Here are 7 films with (001) faces with their mean nearest-neighbour distance and surface energy. The values were calculated with PET-OMat-S, using UPET.

| crystal | crystal structure | film | mean nearest-neighbour distance (Å) | surface energy (J/m²) |
|---|---|---|---|---|
| TiGe2O6(001) | C2/c | 5.2 Å | 1.799 | 1.0 |
| SiP2(001) | Pa-3 | 11.4 Å | 2.230 | 0.5 |
| Ti5Te4(001) | I4/m | 3.7 Å | 2.704 | 0.9 |
| MnP(001) | Pnma | 5.8 Å | 2.272 | 1.8 |
| MoO2(001) | P4_2/mnm | 8.0 Å | 1.916 | 1.7 |
| HfCuGe(001) | I4/mmm | 6.7 Å | 2.679 | 1.5 |
| YNi(001) | Pnma | 8.1 Å | 2.591 | 1.2 |

In this table the surface energy and the mean nearest-neighbour distance show no clear relation to each other. Of the crystals in the table, Ti5Te4(001) has the largest mean nearest-neighbour distance (2.704 Å) and TiGe2O6(001) the smallest mean nearest-neighbour distance (1.799 Å).